In this exercise we examine 11 crystals that contain lanthanum. The table reports their band gap and effective electron mass, each calculated with r2SCAN+rVV10 as implemented in VASP. The crystal structures used here had previously been relaxed with r2SCAN.

| crystal | band gap (eV) | electron mass (mₑ) |
|---|---|---|
| CsLaSn2O6 (P4/mmm) | 1.6 | 0.2 |
| LaAl2BiO6 (P4/mmm) | 3.4 | 0.4 |
| LaAl2BiO6 (P4_2/mcm) | 3.3 | 0.5 |
| LaLuAl2O6 (P4/mmm) | 3.7 | 0.5 |
| La2YAl3O9 (P-3m1) | 3.7 | 0.5 |
| LaAl2BiO6 (P4/nbm) | 3.4 | 0.6 |
| La2YAlO6 (P4/mmm) | 2.3 | 0.7 |
| La2ScAlO6 (C2/m) | 4.5 | 0.9 |
| La2YAlO6 (C2/m) | 4.4 | 1.1 |
| LaTaO4 (Cmc2_1) | 3.8 | 1.5 |
| LaScAl2O6 (P-3m1) | 4.0 | 2.3 |

On the whole, crystals with a larger effective electron mass also have a larger band gap. Consider, as a counterexample, La2YAlO6 (P4/mmm) and LaLuAl2O6. The effective electron mass is 0.7 mₑ for La2YAlO6 (P4/mmm) and 0.5 mₑ for LaLuAl2O6, whereas the band gap is 2.3 eV and 3.7 eV, so the band gap of La2YAlO6 (P4/mmm) is smaller despite its larger effective electron mass. Among these crystals, LaScAl2O6 has the largest effective electron mass and CsLaSn2O6 the smallest.